# Crystals that contain sulfur: band gap, formation energy, mean nearest-neighbour distance and net spin moment per atom

Using PBEsol as implemented in VASP, the band gap, formation energy, mean nearest-neighbour distance and net spin moment per atom were calculated for 6 crystals that contain sulfur. The results are shown below.

```
crystal,band gap (eV),formation energy (eV/atom),mean nearest-neighbour distance (Å),net moment per atom (μB)
MnMoSeS (P3m1),0.0,-0.335,2.36,0.4
Na5NiSN2 (P4/mmm),0.0,-0.240,2.21,0.1
BaFeTeS (Pmm2),0.0,-0.885,2.63,0.7
BaCr2Sb2S (P4/mmm),0.0,-0.484,2.65,1.2
Na5NiC2S (P4/mmm),0.0,0.410,2.27,0.1
Rb4CrS4 (P-43m),0.5,-0.936,2.67,0.2
```

If we order the crystals by mean nearest-neighbour distance, the formation energy mostly falls along the list. A case that runs against it is BaCr2Sb2S, whose mean nearest-neighbour distance of 2.65 Å exceeds the 2.63 Å of BaFeTeS, while its formation energy of -0.484 eV/atom is higher than the value for BaFeTeS, -0.885 eV/atom. Of the crystals in the table, Rb4CrS4 has the largest mean nearest-neighbour distance, 2.67 Å, and Na5NiSN2 the smallest, 2.21 Å.